PBE calculations performed in GPAW 26.7.0 provide the ionisation energy, band gap and electron affinity of the 8 films with (001) faces that contain fluorine collected here. The calculations were performed on structures relaxed beforehand with PBEsol.

| crystal | crystal structure | film | ionisation energy (eV) | band gap (eV) | electron affinity (eV) |
|---|---|---|---|---|---|
| NaPF6(001) | Fm-3m | 11.7 Å | 9.07 | 6.9 | 2.19 |
| RbLiF2(001) | C2/c | 7.7 Å | 6.04 | 5.1 | 0.92 |
| KF(001) | rock salt | 21.2 Å | 5.74 | 5.0 | 0.71 |
| RbSO2F(001) | P2_1/m | 6.8 Å | 6.04 | 4.4 | 1.62 |
| NaZnF3(001) | Pnma | 10.8 Å | 7.20 | 3.8 | 3.40 |
| SnF2(001) | P4_12_12 | 8.2 Å | 5.51 | 3.8 | 1.72 |
| K2MgH2F2(001) | I4/mmm | 19.9 Å | 4.28 | 3.5 | 0.77 |
| Li4NF(001) | I4_1/a | 7.4 Å | 2.44 | 0.9 | 1.54 |

The largest band gap in the table belongs to NaPF6(001) (6.9 eV), the smallest band gap to Li4NF(001) (0.9 eV). Band gap and ionisation energy are positively correlated in this set: crystals whose band gap is larger mostly have a higher ionisation energy. One exception concerns KF(001) and NaZnF3(001). The band gap is larger for KF(001) (5.0 eV) than for NaZnF3(001) (3.8 eV), whereas the ionisation energy is lower for KF(001) (5.74 eV) than for NaZnF3(001) (7.20 eV).